Surface energy and work function across films with (010) faces

The table we put together listed the surface energy and work function of 11 films with (010) faces, all calculated with PBE in Quantum ESPRESSO.

```
crystal         crystal structure    film  surface energy (J/m²)  work function (eV)
TiNbSi4(010)                 Amm2   7.1 Å                    1.8               4.571
VW3Si8(010)                  Immm   7.9 Å                    2.4               4.406
TiWO4(010)                   Cmmm   3.5 Å                    1.0               4.637
Ba2Sn(010)                   Pnma   5.7 Å                    0.3               1.967
W2Mo(010)                    Fmmm   6.8 Å                    3.2               4.801
NiPtSn2(010)                 Pnnm  14.2 Å                    1.0               4.251
FeCoB2(010)                Pmc2_1   7.9 Å                    2.9               4.585
YCoC2(010)                   Amm2   9.0 Å                    2.3               4.126
MnFeCo2(010)                 Immm   8.1 Å                    2.1               4.784
NbWSi2Ge2(010)               Amm2   7.0 Å                    1.9               4.295
IrMoO5(010)                  Amm2   9.9 Å                    0.7               5.259
```

W2Mo(010) stood out with the highest surface energy of the set, 3.2 J/m², and Ba2Sn(010) with the lowest surface energy, 0.3 J/m². The work functions and surface energies in the table did not line up in any clear way.